Listed here are 16 crystals that contain silicon together with their mean nearest-neighbour distance, density and formation energy. The calculations used rev-vdW-DF2 as implemented in VASP 6.6.1. Only the mean atomic mass is not calculated. It is fixed by the formula.

| crystal | mean nearest-neighbour distance (Å) | mean atomic mass (u) | density (g/cm³) | formation energy (eV/atom) |
|---|---|---|---|---|
| MoSiAs2O8 (Pm) | 1.73 | 33.49 | 3.799 | -1.8028 |
| Co2RuSi6 (P-3m1) | 2.30 | 43.05 | 5.305 | -0.3845 |
| Cd2Si2As3Br3 (Cm) | 2.61 | 74.55 | 5.184 | -0.3045 |
| Ta2Si4GeC5 (P3m1) | 1.97 | 50.58 | 6.680 | -0.0013 |
| Hf3Si3Ge2C4 (P3m1) | 2.09 | 67.75 | 7.199 | 0.0002 |
| Si2PbS (Cm) | 2.40 | 73.86 | 4.960 | 0.0453 |
| Si3GeC2 (Imm2) | 1.99 | 30.15 | 3.781 | 0.1044 |
| Si3Ge3Sn2 (P3m1) | 2.50 | 67.45 | 4.457 | 0.1191 |
| Si4Ge2PbC3 (P3m1) | 2.11 | 50.08 | 5.418 | 0.1299 |
| SiPbSbAs (R3m) | 2.53 | 107.99 | 5.349 | 0.1684 |
| Si6Ge3Sn2C5 (P3m1) | 2.06 | 42.74 | 4.602 | 0.2712 |
| Si3GePb2C4 (P3m1) | 2.08 | 61.93 | 6.798 | 0.3259 |
| Si2GeC (Pmm2) | 2.09 | 35.20 | 3.700 | 0.3753 |
| ZrSi3C4 (Pmm2) | 1.75 | 27.94 | 3.398 | 0.5474 |
| Si6GeC7 (R3m) | 1.79 | 23.23 | 3.456 | 0.6344 |
| SiPbC2 (P-6m2) | 2.01 | 64.83 | 5.896 | 1.5607 |

On the whole, mean atomic mass follows mean nearest-neighbour distance: where the mean nearest-neighbour distance is larger, the mean atomic mass tends to be higher. The trend does not hold for Co2RuSi6 and SiPbC2. Although the mean nearest-neighbour distance of Co2RuSi6 is larger (2.30 Å versus 2.01 Å), its mean atomic mass is lower (43.05 u versus 64.83 u). Another case runs against the tendency. The mean nearest-neighbour distance of Si2GeC (2.09 Å) is larger than that of Ta2Si4GeC5 (1.97 Å), whereas the mean atomic mass of Si2GeC (35.20 u) is lower than the mean atomic mass of Ta2Si4GeC5 (50.58 u). Close in mean nearest-neighbour distance, at 1.99 Å and 2.01 Å, the crystals Si3GeC2 and SiPbC2 are far apart in mean atomic mass, at 30.15 u and 64.83 u.